Each row of the table is one of 17 films that contain oxygen. The band gap and electron affinity are given for each. The calculations used PBE and were run in the unnamed code.

| crystal | crystal structure | film | band gap (eV) | electron affinity (eV) |
|---|---|---|---|---|
| Fe2TeO6(001) | P4_2/mnm | 17.9 Å | 0.15 | 5.36 |
| InCuO2(11-20) | P6_3/mmc | 6.7 Å | 0.29 | 4.46 |
| AlInCu2O4(11-20) | P-3m1 | 7.8 Å | 0.30 | 4.25 |
| Li2NbBiO6(11-20) | R-3 | 10.5 Å | 0.89 | 6.22 |
| In2WO6(001) | P4_2/mnm | 4.8 Å | 0.94 | 4.25 |
| MgGeO3(001) | C2/m | 11.5 Å | 1.40 | 4.89 |
| Mg3ZnO4(11-20) | R-3m | 6.0 Å | 1.44 | 3.38 |
| Mg2ZnO3(001) | Immm | 18.2 Å | 1.49 | 2.90 |
| CdSn2O3(100) | C2/m | 9.1 Å | 1.54 | 2.94 |
| Sr2ZrSnO6(100) | P4/mbm | 11.6 Å | 2.23 | 3.71 |
| Li2TaSbO6(11-20) | R-3 | 10.4 Å | 2.31 | 4.79 |
| TiWO5(100) | Pmn2_1 | 3.8 Å | 2.70 | 4.25 |
| PbSeO3(001) | P2_1/m | 6.4 Å | 3.72 | 2.25 |
| NaNbO3(10-11) | R-3 | 4.5 Å | 3.90 | 2.57 |
| HfO2(110) | P4_2/mnm | 6.9 Å | 3.97 | 3.47 |
| Y2Si2O7(110) | C2/m | 10.8 Å | 4.22 | 2.08 |
| CO2(001) | P4_12_12 | 16.9 Å | 5.62 | 3.54 |

For CO2(001) the band gap is 5.62 eV. No crystal in the table goes above that. For Fe2TeO6(001) it is 0.15 eV, and none goes below. The electron affinity and the band gap tend to move in opposite directions in this table. A crystal with a larger electron affinity will most often have a smaller band gap. A few may break the pattern. Here is a case that breaks the rule. TiWO5(100) has an electron affinity of 4.25 eV, Mg3ZnO4(11-20) one of 3.38 eV. So the electron affinity is larger for TiWO5(100). Its band gap is 2.70 eV, though, and that is larger than 1.44 eV for Mg3ZnO4(11-20). We see the same kind of exception for CO2(001) and Mg2ZnO3(001). The electron affinity is larger for CO2(001) (3.54 eV) than for Mg2ZnO3(001) (2.90 eV). The band gap does not follow. It is larger for CO2(001) (5.62 eV) than for Mg2ZnO3(001) (1.49 eV).